A comparison of c-axis product of resistivity and mean free path and volume per atom in crystals that contain strontium

The table below lists the c-axis product of resistivity and mean free path and volume per atom of 11 crystals that contain strontium, calculated with r2SCAN in the unnamed code. The mean atomic mass requires no calculation of the kind reported here, since it is fixed by the chemical formula.

```
crystal    structure  c-axis product of resistivity and mean free path (×10⁻¹⁶ Ω m²)  mean atomic mass (u)  volume per atom (Å³)
SrGa2Ir3      P6/mmm                                                             6.9                 134.0                  17.7
SrMg2InGe       I4mm                                                            59.2                  64.7                  25.5
SrGa2Au3      P6/mmm                                                             9.4                 136.3                  20.6
SrMg2ZnIn       I4mm                                                            11.9                  63.3                  26.0
SrGa3Pt         I4mm                                                            17.8                  98.4                  20.5
SrGe2         P6/mmm                                                            30.1                  77.6                  25.6
SrZnSi      P6_3/mmc                                                           175.4                  60.4                  23.8
SrGa2Ag3      P6/mmm                                                            10.9                  91.8                  20.9
SrAg5         P6/mmm                                                             8.0                 104.5                  21.6
SrMg2InSn       I4mm                                                            57.6                  74.0                  27.9
SrGa2Pt3      P6/mmm                                                             7.3                 135.4                  18.4
```

For most pairs of crystals in the table, the one with the larger c-axis product of resistivity and mean free path has the lower mean atomic mass. SrGa2Au3 and SrGa2Ir3 go against this tendency. SrGa2Au3 has the larger c-axis product of resistivity and mean free path of the two (9.4 ×10⁻¹⁶ Ω m² against 6.9 ×10⁻¹⁶ Ω m²). Yet its mean atomic mass is higher: 136.3 u against 134.0 u. The mean c-axis product of resistivity and mean free path is 10.5 ×10⁻¹⁶ Ω m² for the 5 entries that contain gallium and 57.0 ×10⁻¹⁶ Ω m² for all other entries. Whether all of these crystals can actually be made is not shown by calculations of this kind, and some of them exist only on paper.